# Tantalum-doped crystals: maximum gap near the Fermi level, substitution energy and change in volume per atom

For 10 tantalum-doped crystals, the table reports the maximum gap near the Fermi level, substitution energy and change in volume per atom. These are calculated values: VASP 6.6.1 was used with PBEsol throughout.

| crystal | crystal structure | defect | max. gap near the Fermi level (eV) | substitution energy (eV) | change in volume (%) |
|---|---|---|---|---|---|
| BaSrTi2O6 | Amm2 | Ta-doped, cell of 30 atoms | 1.994 | 0.5 | 1.144 |
| Zr2SiGeO8 | I-4 | Ta-doped, cell of 24 atoms | 3.392 | 3.4 | -1.204 |
| KNbO3 | R3m | Ta-doped, cell of 35 atoms | 2.084 | -0.5 | -0.254 |
| TiSiC2 | P3m1 | Ta-doped, cell of 36 atoms | 0.639 | 0.3 | 0.525 |
| Hf2GeSnO8 | Immm | Ta-doped, cell of 36 atoms | 1.881 | 2.5 | 0.181 |
| NbCu3Se4 | P-42m | Ta-doped, −3% biaxial strain in the (001) plane, cell of 32 atoms | 1.171 | 0.1 | 0.069 |
| TiO2 | I4_1/amd | Ta-doped, cell of 30 atoms | 2.243 | 0.7 | 1.403 |
| SnSO | P2_13 | Ta-doped, cell of 24 atoms | 0.336 | -3.2 | 1.110 |
| Ba2ZrTiO6 | P4mm | Ta-doped, cell of 40 atoms | 2.462 | 0.9 | 0.401 |
| VCoNiSi3 | R3m | Ta-doped, cell of 24 atoms | 0.353 | 0.2 | 1.796 |

Of all crystals in the table, Ta-doped Zr2SiGeO8 has the highest substitution energy (3.4 eV) and Ta-doped SnSO the lowest (-3.2 eV). In most cases, a crystal whose substitution energy is higher also has a maximum gap near the Fermi level that is larger, although there are exceptions. Compare Ta-doped TiSiC2 with Ta-doped KNbO3. Although Ta-doped TiSiC2 has the higher substitution energy (0.3 eV, against -0.5 eV for Ta-doped KNbO3), its maximum gap near the Fermi level of 0.639 eV is smaller than the 2.084 eV of Ta-doped KNbO3. Each defect here is neutral, and its energy is taken relative to the pure elements, with which atoms are exchanged.